## Crystals that contain silicon: calculated mean nearest-neighbour distance, formation energy and density

Using PBEsol as implemented in SIESTA 5.4.2, we computed the mean nearest-neighbour distance, formation energy and density of 13 crystals that contain silicon. The table below summarizes these values. Unlike the other columns, the mean atomic mass comes from the formula rather than from the calculations.

| crystal | structure | mean nearest-neighbour distance (Å) | formation energy (eV/atom) | mean atomic mass (u) | density (g/cm³) |
|---|---|---|---|---|---|
| TaW3Si8 | Pmmm | 2.62 | −0.467 | 80 | 9.68 |
| VW3Si7Ge | I4mm | 2.57 | −0.429 | 73 | 8.99 |
| Ca2SiSnP4 | I-4 | 2.43 | −0.578 | 44 | 3.12 |
| HfSi2GeO8 | P2/m | 1.83 | −2.617 | 36 | 6.39 |
| TiPdSi2 | Pmmm | 2.65 | −0.608 | 53 | 6.29 |
| ZrSiSnC | Pmn2_1 | 2.25 | 0.051 | 63 | 6.16 |
| Ni4Pt4Si7Ge | Pm | 2.34 | −0.620 | 80 | 9.79 |
| CoNiSi2 | Pmn2_1 | 2.27 | −0.593 | 43 | 6.18 |
| Ca6SiCO2 | Fm-3m | 2.48 | −1.237 | 31 | 2.70 |
| Si3N4 | Fd-3m | 1.81 | −1.357 | 20 | 3.98 |
| Si3SnO8 | C2/m | 1.81 | −2.390 | 28 | 5.10 |
| AlCo2Si2 | P-3m1 | 2.28 | −0.584 | 40 | 5.49 |
| HfTiMo2Si4 | Pm | 2.51 | −0.551 | 66 | 7.44 |

In general, the formation energy is higher where the mean atomic mass is higher, although the trend is not strict. The trend does not hold for Ni4Pt4Si7Ge and Ca2SiSnP4. Although the mean atomic mass of Ni4Pt4Si7Ge, 80 u, is higher than that of Ca2SiSnP4, 44 u, its formation energy is lower, at −0.620 eV/atom against −0.578 eV/atom. The same kind of exception also appears for TaW3Si8 and ZrSiSnC, where the higher mean atomic mass belongs to TaW3Si8 (80 u against 63 u) and yet the formation energy of TaW3Si8 is lower, at −0.467 eV/atom compared with 0.051 eV/atom for ZrSiSnC.